Crystals of space group P4/nmm: densities of states near the Fermi level

We calculated the densities of states near the Fermi level of 7 crystals of space group P4/nmm. The method was PBE, and the program was FLEUR MaX-R8.1. Before these calculations, all structures had been relaxed with PBEsol. The mean atomic mass is given for reference. It is obtained from the formula, not from the calculations.

```
crystal   mean atomic mass (u)  DOS within 0.2 eV of the Fermi level (states/eV per atom)
LiLaBi2                  141.0                                                      0.309
ZrAgSi2                   63.8                                                      0.407
SrPd2As2                  90.1                                                      0.492
SrPt2As2                 125.5                                                      0.561
BaMnPF                    60.6                                                      0.600
SrNi2As2                  71.0                                                      0.638
CaVSi                     39.7                                                      0.688
```

The density of states near the Fermi level of CaVSi is the highest in this set, at 0.688 states/eV per atom. At the other end, LiLaBi2 has a density of states near the Fermi level of 0.309 states/eV per atom. Crystals with a higher mean atomic mass tend to have a lower density of states near the Fermi level. The trend is not strict.

An example against the trend is SrPt2As2. Its mean atomic mass of 125.5 u exceeds the 63.8 u of ZrAgSi2. Its density of states near the Fermi level of 0.561 states/eV per atom is nonetheless higher than that of ZrAgSi2, which is 0.407 states/eV per atom. Along SrNi2As2 0.638 states/eV per atom, SrPd2As2 0.492 states/eV per atom, SrPt2As2 0.561 states/eV per atom, the density of states near the Fermi level goes up at some steps and down at others. Only one element changes, moving down a single group.